Listed below are 15 crystals that contain titanium with their density and Poisson's ratio. All values were calculated with PBE in CP2K 2026.2.

```
crystal        structure  density (g/cm³)  Poisson's ratio
TiMo                Cmmm            7.450           0.3892
Sr2ZrTiO6          Fm-3m            5.070           0.2511
TiC          zinc blende            3.755           0.3897
TiZn           CsCl type            6.022           0.3237
Sr2TiSnO6          Fm-3m            5.498           0.2414
Ti3TlN             Pm-3m            8.010           0.3891
Ti2AlGa             Cmmm            4.989           0.2543
TiNiSb      half-Heusler            7.123           0.3035
TiSnPb2O6         P4/mmm            8.396           0.2708
TiCoSb      half-Heusler            7.339           0.2817
TiAlCoPt            Pmmm            9.801           0.3268
TiAl3               Pmm2            3.292           0.2342
ZrTiPb2O6         P4/mmm            7.906           0.2784
BaSrZrTiO6         F-43m            5.524           0.2512
TiGeO4             F-43m            2.198           0.3955
```

The highest Poisson's ratio in the table is found for TiGeO4 (0.3955), and the lowest for TiAl3 (0.2342). No clear relation between the Poisson's ratio and the density can be seen in this table. Similar values of Poisson's ratio, 0.3892 for TiMo and 0.3955 for TiGeO4, go here with clearly different densities: 7.450 g/cm³ and 2.198 g/cm³. The 3 crystals that contain strontium have a mean Poisson's ratio of 0.2479, and the others one of 0.3197.